Computed band gaps across crystals of three elements

The following values of band gaps were calculated for 16 crystals of three elements with RPBE, using GPAW. Prior to these calculations, the structures were relaxed with rev-vdW-DF2. The column of mean atomic mass follows from composition alone.

```
crystal	structure	mean atomic mass (u)	band gap (eV)
BeGeF4	Pnma	26	5.371
Mg2PCl	R3m	29	0.536
SrBeF4	Pmmn	29	7.564
MgGeO2	C2/m	32	2.183
CrPS4	C2/m	35	0.674
MnPS3	C2/m	36	0.000
MgSnO2	P4/nmm	44	1.921
MoSnS4	P-6m2	57	0.172
TiPtS4	P2/m	62	0.451
NbWS4	Cm	67	0.000
ReSnS4	P3m1	72	0.000
CoNiBr4	P2/m	73	0.370
MoSnSe4	P-6m2	88	0.000
MoSnTe4	P-6m2	121	0.000
WMoTe4	Cm	132	0.856
ReSnTe4	P3m1	136	0.000
```

In most cases, a larger band gap goes with a lower mean atomic mass. The tendency does not hold for WMoTe4 and MnPS3. The band gap of WMoTe4 is larger, 0.856 eV against 0.000 eV, but its mean atomic mass, 132 u, is higher than that of MnPS3, 36 u.